### Crystals of space group Fm-3m that contain silicon: lattice parameter a, band gap and density

Below are the lattice parameter a, band gap and density of 6 crystals of space group Fm-3m that contain silicon. They were calculated with GPAW 26.7.0, using MS2.

```
crystal  a (Å)  band gap (eV)  density (g/cm³)
Cs2SiF6  8.900           7.75            3.843
K2SiF6   8.075           8.09            2.779
Mo3Si    6.159           0.00            8.983
Ag2SiF6  7.691           2.45            5.224
Rb2SiF6  8.452           7.83            3.443
Os3Si    6.018           0.00           18.247
```

Crystals with a larger band gap mostly had a lower density. For K2SiF6 2.779 g/cm³, Rb2SiF6 3.443 g/cm³, Cs2SiF6 3.843 g/cm³, in which one element moved down its group, the density went up at every step. The highest density was found for Os3Si, at 18.247 g/cm³. The lowest density belonged to K2SiF6, at 2.779 g/cm³.